I ran PBEsol+SOC calculations in GPAW for 8 single layers, and the table collects their ionisation energy, electron affinity and band gap. The crystal structures were relaxed with PBEsol before these calculations.

```json
[
  {"crystal": "AlGaPBr", "ionisation energy (eV)": 5.369, "electron affinity (eV)": 4.9, "band gap (eV)": 0.422},
  {"crystal": "Al2PBr", "ionisation energy (eV)": 4.811, "electron affinity (eV)": 4.4, "band gap (eV)": 0.451},
  {"crystal": "Zr3Cl4F2", "ionisation energy (eV)": 4.032, "electron affinity (eV)": 2.9, "band gap (eV)": 1.102},
  {"crystal": "Zr3Cl2F4", "ionisation energy (eV)": 4.146, "electron affinity (eV)": 2.9, "band gap (eV)": 1.255},
  {"crystal": "Zr3ClF5", "ionisation energy (eV)": 4.156, "electron affinity (eV)": 2.8, "band gap (eV)": 1.398},
  {"crystal": "AlBAs2", "ionisation energy (eV)": 5.153, "electron affinity (eV)": 3.7, "band gap (eV)": 1.437},
  {"crystal": "ZrF2", "ionisation energy (eV)": 4.226, "electron affinity (eV)": 2.7, "band gap (eV)": 1.545},
  {"crystal": "AlBP2", "ionisation energy (eV)": 5.305, "electron affinity (eV)": 3.7, "band gap (eV)": 1.630}
]
```

Ionisation energy ranges from 4.032 eV for Zr3Cl4F2 up to 5.369 eV for AlGaPBr. I see a general tendency for a larger electron affinity to go with a higher ionisation energy. One case against the trend: for Zr3Cl4F2 the electron affinity is 2.9 eV and the ionisation energy is 4.032 eV, for ZrF2 the electron affinity is 2.7 eV and the ionisation energy is 4.226 eV. The larger electron affinity here comes with the lower ionisation energy.